Listed here are 11 crystals of three elements with their formation energy and bulk modulus. The values were calculated with LDA, using GPAW 26.7.0.

```json
[
  {"crystal": "V2CO", "structure": "R-3m", "formation energy (eV/atom)": -1.3796, "bulk modulus (GPa)": 291.91},
  {"crystal": "Ti2MnCr", "structure": "Heusler", "formation energy (eV/atom)": -0.0879, "bulk modulus (GPa)": 200.96},
  {"crystal": "TaNbAs2", "structure": "Imm2", "formation energy (eV/atom)": -0.6999, "bulk modulus (GPa)": 192.97},
  {"crystal": "HfAlPd2", "structure": "Heusler", "formation energy (eV/atom)": -0.8448, "bulk modulus (GPa)": 185.82},
  {"crystal": "MgPb3Se4", "structure": "Pm-3m", "formation energy (eV/atom)": -0.6357, "bulk modulus (GPa)": 59.81},
  {"crystal": "Li2InAg", "structure": "F-43m", "formation energy (eV/atom)": -0.3569, "bulk modulus (GPa)": 58.83},
  {"crystal": "Al2BiAs", "structure": "P3m1", "formation energy (eV/atom)": -0.1343, "bulk modulus (GPa)": 55.49},
  {"crystal": "Li2AgPb", "structure": "F-43m", "formation energy (eV/atom)": -0.3340, "bulk modulus (GPa)": 54.11},
  {"crystal": "GaIn2Sb3", "structure": "Imm2", "formation energy (eV/atom)": -0.1033, "bulk modulus (GPa)": 50.55},
  {"crystal": "CsBiS2", "structure": "R-3m", "formation energy (eV/atom)": -0.9048, "bulk modulus (GPa)": 45.75},
  {"crystal": "BaNaAs", "structure": "P-6m2", "formation energy (eV/atom)": -0.7480, "bulk modulus (GPa)": 33.99}
]
```

Across the table, the formation energy does not follow the bulk modulus in any evident way. The formation energy ranges from −1.3796 eV/atom for V2CO to −0.0879 eV/atom for Ti2MnCr.